# Crystals of space group I4_1/amd and their calculated density and volume per atom

The density and volume per atom of the 12 crystals of space group I4_1/amd in the following table are calculated values, obtained with PBE as implemented in the unnamed plane-wave code. The column of mean atomic masses is taken from the formulas and does not come from the calculations.

```
crystal  density (g/cm³)  mean atomic mass (u)  volume per atom (Å³)
RbGe2                4.2                 76.91                 30.66
KC4                  1.7                 17.43                 17.24
InTe2                6.7                123.34                 30.70
W                   17.3                183.84                 17.61
AlH2                 1.5                  9.67                 10.67
Fe                   7.2                 55.84                 12.83
Br                   4.2                 79.90                 31.45
Mg2O                 2.6                 21.54                 13.97
RuOs2               16.7                160.51                 15.97
I                    4.8                126.90                 43.57
Pd                  10.5                106.42                 16.89
F                    2.8                 19.00                 11.29
```

Of all the crystals in the table, W shows the highest density (17.3 g/cm³) and AlH2 the lowest (1.5 g/cm³). In general, a higher density goes along with a higher mean atomic mass in this set. Fe and Br go against this: Fe has the higher density of the two (7.2 g/cm³ against 4.2 g/cm³), yet its mean atomic mass is lower (55.84 u against 79.90 u). Although its atoms are heavier, Br is the less dense of the two because they take up more room, with a volume per atom of 31.45 Å³ against 12.83 Å³ for Fe. Density is the mean atomic mass divided by the volume per atom, so the larger volume accounts for the result.

With PBE, calculated volumes are usually a little too large, so the densities are a little too low.